Using SevenNet 0.13.0 with SevenNet-0, we calculated the minimum optical phonon frequency and formation energy of 11 crystals that contain silicon, and the results are collected in the table.

```
crystal,structure,min. optical phonon at Γ (cm⁻¹),formation energy (eV/atom)
HfVCo2Si2,Pmc2_1,91.15,-0.7506
NiIrSiGe,P4mm,57.54,-0.4071
SiSn,Imm2,56.99,0.1608
PdRu3SiGe3,Pm,52.67,-0.4059
Si4Ge5Sn,Imm2,48.22,0.0222
VNi4Si10,R-3m,43.19,-0.3258
Si3Sn6Pb,Cm,37.90,0.1809
PdPt3SiGe3,Pm,17.61,-0.5255
MgZnSiSe4,C2/m,-84.83,-0.5434
Si3Sb4,Fd-3m,-91.50,0.3378
HfSiO4,I-4m2,-130.80,-2.9145
```

HfVCo2Si2 has the highest minimum optical phonon frequency in the table, at 91.15 cm⁻¹, and HfSiO4 the lowest, at -130.80 cm⁻¹. No clear relation between minimum optical phonon frequency and formation energy appears in this table.

Phonon frequencies below zero in the table are imaginary frequencies. Their presence means the structure cannot be stable as it stands.